### Formation energies of crystals that contain titanium

We calculate the formation energies of 14 crystals that contain titanium with PBEsol, running GPAW, and collect the results in this table. The mean atomic mass column needs only the formula of each crystal, not a calculation.

| crystal | mean atomic mass (u) | formation energy (eV/atom) |
|---|---|---|
| Ba2TiNbTe6 (P-3m1) | 118.1 | -0.9727 |
| HfTi3Se8 (P1) | 79.5 | -1.0039 |
| TiZnCdSe4 (I-4) | 77.4 | -0.6712 |
| TiAlWC (P-3m1) | 67.7 | -0.4268 |
| TiTa2VC4 (C2/m) | 63.6 | -0.6900 |
| ZrTi9Ge6 (Amm2) | 59.9 | -0.7849 |
| TiZn2 (I4/mmm) | 59.5 | -0.1999 |
| Ti3Co (Cu3Au type) | 50.6 | -0.0251 |
| HfTi2NbO8 (Cmm2) | 41.3 | -3.0667 |
| Ti5Ni3Si8 (Pm) | 40.0 | -0.6275 |
| LaTiAl2O6 (P-3m1) | 33.7 | -2.8857 |
| MgTi2CdO6 (R3) | 32.8 | -2.6375 |
| TiSiO4 (Ima2) | 23.3 | -2.8540 |
| TiSi5C6 (P3m1) | 21.7 | -0.1788 |

We see no clear link between the mean atomic mass and the formation energy across this table. The mean formation energy is -2.8610 eV/atom among the 4 crystals that contain oxygen and -0.5581 eV/atom among the others. The formation energy ranges from -3.0667 eV/atom for HfTi2NbO8 to -0.0251 eV/atom for Ti3Co.